Below you'll find the work function and density of states near the Fermi level of 10 films with (110) faces that contain antimony. Everything was calculated in VASP at the r2SCAN level. The structures themselves were relaxed beforehand with PBEsol.

| crystal | crystal structure | film | work function (eV) | DOS within 0.2 eV of the Fermi level (states/eV per atom) |
|---|---|---|---|---|
| MnNiSb(110) | half-Heusler | 10.3 Å | 4.579 | 0.4 |
| LaGaSb2(110) | C222_1 | 12.8 Å | 4.438 | 0.4 |
| MgAgSb(110) | half-Heusler | 6.9 Å | 4.344 | 0.2 |
| MnNi2Sb(110) | Heusler | 4.2 Å | 4.322 | 0.6 |
| Be5Sn5Bi4Sb6(110) | – | 11 Å, Bi at the surface | 4.297 | 0.1 |
| GeSnSb2(110) | I-42d | 8.6 Å | 4.288 | 0.4 |
| YSb(110) | rock salt | 13.0 Å | 4.004 | 0.2 |
| BaZnPdSb2(110) | P4/nmm | 7.1 Å | 3.829 | 0.4 |
| LaSb(110) | rock salt | 6.8 Å | 3.554 | 0.5 |
| LiMgSb(110) | half-Heusler | 11.2 Å | 2.713 | 0.0 |

The range of density of states near the Fermi level runs from 0.0 states/eV per atom for LiMgSb(110) up to 0.6 states/eV per atom for MnNi2Sb(110). Between density of states near the Fermi level and work function there's no clear relation in this table.